## Data set of ionisation energy, mean nearest-neighbour distance and surface energy for films with (110) faces

This data set lists the ionisation energy, mean nearest-neighbour distance and surface energy of 7 films with (110) faces, all calculated with PBE+D3 in SIESTA.

| crystal | crystal structure | film | ionisation energy (eV) | mean nearest-neighbour distance (Å) | surface energy (J/m²) |
|---|---|---|---|---|---|
| CsF(110) | rock salt | 12.8 Å | 4.5 | 2.879 | 0.46 |
| InSb(110) | zinc blende | 9.4 Å | 4.4 | 2.860 | 0.52 |
| CsKF2(110) | P4/mmm | 8.8 Å | 4.9 | 2.775 | 0.25 |
| CdS(110) | zinc blende | 6.2 Å | 5.7 | 2.512 | 0.65 |
| ZnSe(110) | zinc blende | 11.9 Å | 5.8 | 2.452 | 0.59 |
| CdO(110) | zinc blende | 7.3 Å | 5.6 | 2.163 | 1.09 |
| AlN(110) | zinc blende | 4.6 Å | 5.2 | 1.837 | 2.82 |

The mean nearest-neighbour distance and the surface energy tend to run in opposite directions here: a larger mean nearest-neighbour distance usually comes with a lower surface energy. Not every pair follows the trend. CsF(110), whose mean nearest-neighbour distance is larger than that of CsKF2(110) (2.879 Å versus 2.775 Å), has a surface energy of 0.46 J/m², which is higher than the 0.25 J/m² found for CsKF2(110). The mean nearest-neighbour distance ranges from 1.837 Å for AlN(110) to 2.879 Å for CsF(110).